Results for crystals of space group R-3m: density and effective hole mass

Below you will find density and effective hole mass of 14 crystals of space group R-3m. The numbers come from PBEsol calculations run in VASP.

| crystal | density (g/cm³) | hole mass (mₑ) |
|---|---|---|
| Si3Ge2 | 3.625 | 0.162 |
| Li3AgH4 | 3.206 | 0.176 |
| Cs2Pb2O3 | 6.457 | 0.282 |
| KNa4LiSb2 | 2.672 | 0.415 |
| BaHgS2 | 4.352 | 0.778 |
| Hf2SiGe3N8 | 7.887 | 0.816 |
| PtSn3S8 | 4.961 | 1.164 |
| ScIn3Cd2O8 | 6.421 | 1.305 |
| K4PdPt | 3.499 | 1.551 |
| RbBiO2 | 7.406 | 1.709 |
| CsIF2 | 4.717 | 1.797 |
| NaCrS2 | 3.324 | 2.048 |
| Ca3Ta4SnO14 | 6.873 | 2.466 |
| Cs4TaGaCl12 | 3.649 | 2.819 |

For effective hole mass, the range runs from 0.162 mₑ for Si3Ge2 up to 2.819 mₑ for Cs4TaGaCl12. There is no obvious pattern connecting density with effective hole mass in the table. Si3Ge2 and Cs4TaGaCl12 have nearly the same density (3.625 g/cm³ and 3.649 g/cm³), but their values for effective hole mass differ clearly: 0.162 mₑ against 2.819 mₑ.